Change in volume per atom and maximum gap near the Fermi level for a set of tin-doped crystals that contain arsenic

In this exercise we examine 8 tin-doped crystals that contain arsenic. The table reports their change in volume per atom and maximum gap near the Fermi level, each calculated with LDA as implemented in VASP.

| crystal | crystal structure | defect | change in volume (%) | max. gap near the Fermi level (eV) |
|---|---|---|---|---|
| Al4AsP3 | Amm2 | Sn-doped, cell of 32 atoms | 1.17 | 1.196 |
| Al3As2P | P3m1 | Sn-doped, cell of 36 atoms | 1.29 | 1.248 |
| AlAs | wurtzite | Sn-doped, cell of 36 atoms | 1.46 | 1.251 |
| B3SbAs2 | P3m1 | Sn-doped, cell of 24 atoms | 2.08 | 0.577 |
| Al6As5P | Cm | Sn-doped, cell of 24 atoms | 2.21 | 0.329 |
| Al2AsP | P3m1 | Sn-doped, cell of 32 atoms | 2.25 | 0.794 |
| AlGa5AsP5 | Pm | Sn-doped, cell of 24 atoms | 2.32 | 1.067 |
| LiAsO3 | R-3 | Sn-doped, cell of 40 atoms | 2.75 | 3.541 |

The maximum gap near the Fermi level is largest for Sn-doped LiAsO3, which reaches 3.541 eV, and smallest for Sn-doped Al6As5P, which has 0.329 eV. For these crystals, knowing the maximum gap near the Fermi level tells us little about the change in volume per atom. If we separate the 5 crystals that contain phosphorus from the rest, we find a mean maximum gap near the Fermi level of 0.927 eV for them and of 1.790 eV for the others.